This memo covers 8 films with (010) faces. Their work function and surface energy were calculated with Quantum ESPRESSO using PBEsol, and the results are tabulated below.

| crystal | crystal structure | film | work function (eV) | surface energy (J/m²) |
|---|---|---|---|---|
| CoB4(010) | Pnnm | 5.3 Å | 5.628 | 3.483 |
| NbW3(010) | Cmmm | 9.0 Å | 4.764 | 3.278 |
| CoNiB2(010) | Amm2 | 7.2 Å | 5.106 | 3.176 |
| TaNbAsP(010) | Imm2 | 10.2 Å | 4.665 | 2.795 |
| Ag2W3(010) | Fmmm | 6.7 Å | 4.795 | 2.309 |
| Ag2PdSn(010) | P2_1/m | 7.0 Å | 4.684 | 0.956 |
| Ca2GaSn(010) | Amm2 | 6.8 Å | 3.408 | 0.921 |
| Ge2BiSbTe5(010) | Cm | 9.1 Å | 4.629 | 0.273 |

The data suggest that the work function is generally larger for crystals with a higher surface energy. This does not hold for every pair. NbW3(010) has the higher surface energy (3.278 J/m² against 3.176 J/m² for CoNiB2(010)), yet its work function is smaller: 4.764 eV against 5.106 eV.